Crystals that contain bismuth: calculated density and mean nearest-neighbour distance

The density and mean nearest-neighbour distance of 9 crystals that contain bismuth were calculated with PBE+U in SIESTA, and the results are collected in the following table.

```
crystal             density (g/cm³)  mean nearest-neighbour distance (Å)
V4AgBiO12 (P-1)                 4.3                                 1.81
Cs2CuBiF6 (P4/mmm)              5.1                                 2.42
Cs2NaBiF6 (Fm-3m)               5.1                                 2.49
Li2NbBiO6 (R-3)                 5.7                                 2.00
BiVO4 (I4_1/amd)                5.9                                 1.86
VCdBiO6 (P-1)                   6.1                                 1.94
K2TaBiO6 (Fm-3m)                6.6                                 2.20
BiVO4 (I4_1/a)                  6.7                                 1.87
LuV2BiO8 (I-4)                  6.8                                 1.86
```

No clear connection between the density and the mean nearest-neighbour distance can be read from these values. Of all the crystals in the table, Cs2NaBiF6 has the largest mean nearest-neighbour distance, 2.49 Å, and V4AgBiO12 the smallest, 1.81 Å.